Collected here are the mean nearest-neighbour distance and surface energy of 15 films with (0001) faces that contain oxygen. None of the values is taken from experiment, since each was obtained in a PET-OMAD-S calculation with UPET.

```
crystal	crystal structure	film	mean nearest-neighbour distance (Å)	surface energy (J/m²)
Y2O3(0001)	P-3m1	17.7 Å	2.260	0.9
SiO2(0001)	P3_121	10.9 Å	1.599	2.3
SnO2(0001)	P3_121	8.3 Å	1.954	0.5
Ga2O3(0001)	R-3c	9.0 Å	1.879	1.1
YOF(0001)	R-3m	12.5 Å	2.289	1.1
ZnSnO3(0001)	R-3	4.7 Å	1.928	0.4
GeO2(0001)	P3_121	5.7 Å	1.701	1.7
MgNiO3(0001)	R-3	13.5 Å	1.885	0.9
In2O3(0001)	R-3c	9.8 Å	2.083	1.2
Al2O3(0001)	R-3c	13.0 Å	1.818	1.8
La2O3(0001)	P-3m1	12.1 Å	2.457	0.5
GaInO3(0001)	R-3	18.8 Å	1.988	1.2
MgTiO3(0001)	R-3	4.6 Å	1.906	1.2
Lu2O3(0001)	P-3m1	17.2 Å	2.226	0.3
AlCoO3(0001)	R-3	8.6 Å	1.833	1.6
```

- As a rule, though not without exceptions, the crystals with a higher surface energy are those with a smaller mean nearest-neighbour distance.
- An exception to the trend appears when YOF(0001) is compared with ZnSnO3(0001). The surface energy of YOF(0001), 1.1 J/m², is higher than that of ZnSnO3(0001), 0.4 J/m², and still its mean nearest-neighbour distance is larger, 2.289 Å against 1.928 Å.
- The same kind of deviation also occurs for In2O3(0001) relative to MgNiO3(0001), where a higher surface energy (1.2 J/m² versus 0.9 J/m²) is accompanied by a mean nearest-neighbour distance that is larger (2.083 Å versus 1.885 Å).
- Of all the crystals listed, La2O3(0001) shows the largest mean nearest-neighbour distance (2.457 Å) and SiO2(0001) the smallest (1.599 Å).